## Crystals of four elements: band gaps

For 7 crystals of four elements, the band gaps listed here were obtained from calculations with PBE+D3(BJ), carried out in SIESTA. All structures used here were first relaxed with LDA. It should be understood that the mean atomic mass follows from the formula and is not a calculated result. It is common for PBE+D3(BJ) to give band gaps smaller than measured ones.

| crystal | structure | band gap (eV) | mean atomic mass (u) |
|---|---|---|---|
| Be2Cd2HgTe5 | R3m | 0.887 | 108 |
| Zn3BeCd4Te8 | Pm | 1.346 | 105 |
| Al3GaSbAs3 | Cm | 1.011 | 62 |
| Al3In2As3P2 | R3m | 0.946 | 60 |
| Ga2Cd3SnO8 | Cm | 0.615 | 52 |
| Al2Ga2P3N | Amm2 | 0.000 | 38 |
| AlB3As2P2 | R3m | 0.298 | 34 |

As a rule, the band gap and the mean atomic mass rise together in this table, although individual crystals may depart from this. Compare Al3GaSbAs3 and Be2Cd2HgTe5: the band gap is larger for Al3GaSbAs3 (1.011 eV against 0.887 eV), whereas the mean atomic mass of Al3GaSbAs3 is lower (62 u against 108 u). This does not follow the tendency.